This entry collects 12 films with (11-20) faces that contain germanium. For each one, the ionisation energy, electron affinity and band gap were calculated with LDA, and the runs were done in SIESTA. Be aware that the structures were not relaxed with the same method. The relaxation was done earlier with PBEsol.

| crystal | crystal structure | film | ionisation energy (eV) | electron affinity (eV) | band gap (eV) |
|---|---|---|---|---|---|
| Si2Ge3Sn(11-20) | P3m1 | 6.1 Å, H-capped | 4.780 | 3.365 | 1.4 |
| Si3Ge(11-20) | P3m1 | 5.8 Å, H-capped | 5.228 | 3.133 | 2.1 |
| Ge(11-20) | P6_3/mmc | 6.0 Å, H-capped | 5.021 | 3.027 | 2.0 |
| LiGaGe(11-20) | P6_3mc | 4.2 Å | 3.669 | 3.460 | 0.2 |
| MgGeO3(11-20) | R-3 | 7.4 Å | 7.233 | 4.715 | 2.5 |
| ZnGeAsP(11-20) | R3m | 3.9 Å | 5.558 | 4.420 | 1.1 |
| Si2GeSn(11-20) | R3m | 8.2 Å, H-capped | 4.700 | 3.611 | 1.1 |
| SiGe(11-20) | wurtzite | 3.9 Å, H-capped | 5.640 | 2.682 | 3.0 |
| AuGe2SbTe5(11-20) | P3m1 | 4.2 Å | 4.545 | 4.166 | 0.4 |
| Si2Ge(11-20) | P-3m1 | 3.9 Å, H-capped | 5.101 | 3.072 | 2.0 |
| GeSnTeSe(11-20) | R3m | 4.2 Å | 4.858 | 4.025 | 0.8 |
| GeSnSeS(11-20) | R3m | 6.0 Å | 4.653 | 4.175 | 0.5 |

By and large, the ionisation energy and the band gap rise together here: where the ionisation energy is higher, the band gap is usually larger too. ZnGeAsP(11-20) runs against this trend. Its ionisation energy is higher than that of Ge(11-20) (5.558 eV against 5.021 eV), yet its band gap is smaller (1.1 eV against 2.0 eV).